Calculated net spin moment per atom, density of states near the Fermi level and degree of spin polarisation near the Fermi level of crystals of two elements

Listed here are net spin moment per atom, density of states near the Fermi level and degree of spin polarisation near the Fermi level for 11 crystals of two elements. The values were obtained from calculations with WC in FLEUR. Before these calculations, the structures were relaxed with PBEsol. No calculation is involved in the mean atomic mass, which is fixed by the formula.

| crystal | net moment per atom (μB) | mean atomic mass (u) | DOS within 0.2 eV of the Fermi level (states/eV per atom) | degree of spin polarisation (%) |
|---|---|---|---|---|
| YFe5 (P6/mmm) | 1.46 | 61.4 | 0.90 | 4.49 |
| Co2Rh (I4/mcm) | 1.34 | 73.6 | 1.23 | 35.42 |
| FeB (Pnma) | 0.55 | 33.3 | 0.78 | 77.31 |
| ScFe2 (cubic Laves) | 0.84 | 52.2 | 0.72 | 16.04 |
| ZrFe2 (cubic Laves) | 0.95 | 67.6 | 0.94 | 16.39 |
| NiCu (P3m1) | 0.20 | 61.1 | 1.14 | 60.35 |
| CoCu (C2) | 0.81 | 61.2 | 0.88 | 61.34 |
| Co5Ni (P2/m) | 1.46 | 58.9 | 1.08 | 71.51 |
| FeAs (NiAs type) | 0.41 | 65.4 | 0.87 | 31.24 |
| VGa3 (Pm-3n) | 0.48 | 65.0 | 1.15 | 30.48 |
| MnZn3 (Cu3Au type) | 0.57 | 62.8 | 0.54 | 10.59 |

No clear relation between the net spin moment per atom and the degree of spin polarisation near the Fermi level is seen in this table.